Calculated change in volume per atom, density of states near the Fermi level and distance to the site's neighbours of point defects in crystals that contain hafnium

The unnamed code was used with r2SCAN to calculate the change in volume per atom, density of states near the Fermi level and distance to the site's neighbours of 9 point defects in crystals that contain hafnium. The table gives the results.

<table>
<tr><th>crystal</th><th>crystal structure</th><th>defect</th><th>change in volume (%)</th><th>DOS within 0.4 eV of the Fermi level (states/eV per atom)</th><th>mean distance to neighbours (Å)</th></tr>
<tr><td>Hf4Co7Ge6</td><td>Im-3m</td><td>Ir-doped, cell of 34 atoms</td><td>0.9</td><td>0.465</td><td>2.539</td></tr>
<tr><td>Hf4TiC2N3</td><td>R3m</td><td>Bi-doped, cell of 30 atoms</td><td>2.7</td><td>0.268</td><td>2.447</td></tr>
<tr><td>Hf2CO</td><td>R-3m</td><td>14.3% S</td><td>2.9</td><td>0.310</td><td>2.423</td></tr>
<tr><td>HfTa2C3</td><td>Immm</td><td>O-doped, cell of 30 atoms</td><td>0.2</td><td>0.258</td><td>2.358</td></tr>
<tr><td>HfTa2Nb2C5</td><td>R3m</td><td>N-doped, cell of 30 atoms</td><td>-0.1</td><td>0.289</td><td>2.311</td></tr>
<tr><td>HfN</td><td>rock salt</td><td>6.25% Zr</td><td>0.3</td><td>0.288</td><td>2.304</td></tr>
<tr><td>HfTaNb4N6</td><td>Amm2</td><td>O-doped, cell of 24 atoms</td><td>0.3</td><td>0.234</td><td>2.261</td></tr>
<tr><td>Hf8C5</td><td>R-3m</td><td>Ti-doped, cell of 26 atoms</td><td>-0.9</td><td>0.377</td><td>2.164</td></tr>
<tr><td>ZrHfH4</td><td>Imma</td><td>Nb-doped, cell of 24 atoms</td><td>-1.8</td><td>0.267</td><td>2.001</td></tr>
</table>

In change in volume per atom, Hf2CO with 14.3% S leads the table with 2.9 %. Nb-doped ZrHfH4 comes last with -1.8 %. The change in volume per atom tends to follow the distance to the site's neighbours. It is mostly larger where the distance to the site's neighbours is larger. Check Ir-doped Hf4Co7Ge6 and Hf2CO with 14.3% S for yourself. Ir-doped Hf4Co7Ge6 has the larger distance to the site's neighbours (2.539 Å, against 2.423 Å for Hf2CO with 14.3% S), yet its change in volume per atom (0.9 %) is smaller than that of Hf2CO with 14.3% S (2.9 %).